# Comparison of crystals that contain indium by band gap and shear modulus

For 10 crystals that contain indium, the table gives the band gap and shear modulus. These are calculated values, obtained with PBE in VASP 6.6.1.

```
crystal         structure  band gap (eV)  shear modulus (GPa)
Sc4AlInN6            C2/m           0.91               127.34
Sc2AlInN4              Cm           1.31               123.24
LiInO2               R-3m           2.22                40.25
LuInCu2O4           P-3m1           0.55                37.99
In2PN              Pmc2_1           0.00                36.88
AlInCu       half-Heusler           0.00                33.74
AlIn2SbP2           I-4m2           0.26                28.49
TaInS2              P-6m2           0.00                26.62
AlInSbAs               Pm           0.00                25.84
Al2In3SbAs4           R3m           0.00                17.81
```

As a rough rule in this set, the larger the band gap, the higher the shear modulus, with some pairs breaking the pattern. LiInO2 runs against this trend. Its band gap is larger than that of Sc4AlInN6 (2.22 eV against 0.91 eV), yet its shear modulus is lower (40.25 GPa against 127.34 GPa).